## Crystals that contain hafnium, with calculated formation energy, elastic constant C33 and elastic constant C44

The following 9 crystals that contain hafnium were calculated with r2SCAN in the unnamed code, and the table reports their formation energy, elastic constant C33 and elastic constant C44.

```
crystal            formation energy (eV/atom)  C33 (GPa)  C44 (GPa)
HfTa2SiC4 (P3m1)                       −0.154        268       57.1
HfZn2Ga (P4/mmm)                       −0.381        193       82.4
HfVMoC2 (R3m)                          −0.551        462      120.7
HfTi2C3 (I4/mmm)                       −1.023        523      180.4
HfTi2C3 (P-3m1)                        −1.034        495      190.2
Hf2TaC3 (P-3m1)                        −1.042        550      226.9
Zr2HfC2N (P3m1)                        −1.423        484      188.3
Zr2HfNbN4 (P-6m2)                      −1.720        552      126.9
Zr3HfN4 (I4/mmm)                       −1.930        566      127.0
```

The formation energy is highest for HfTa2SiC4 and lowest for Zr3HfN4, with values of −0.154 eV/atom and −1.930 eV/atom respectively. The elastic constants C33 and formation energies broadly run against each other: where the elastic constant C33 is higher, the formation energy is mostly lower. HfTi2C3 (I4/mmm) and Zr2HfC2N run counter to this tendency. HfTi2C3 (I4/mmm) has the higher elastic constant C33 of the two, 523 GPa against 484 GPa, but a higher formation energy, −1.023 eV/atom against −1.423 eV/atom. Averaged over the 3 crystals that contain zirconium, the formation energy is −1.691 eV/atom. The remaining crystals average −0.698 eV/atom.

Calculations of this kind do not show whether all of these crystals can be made, and some of them exist only on paper.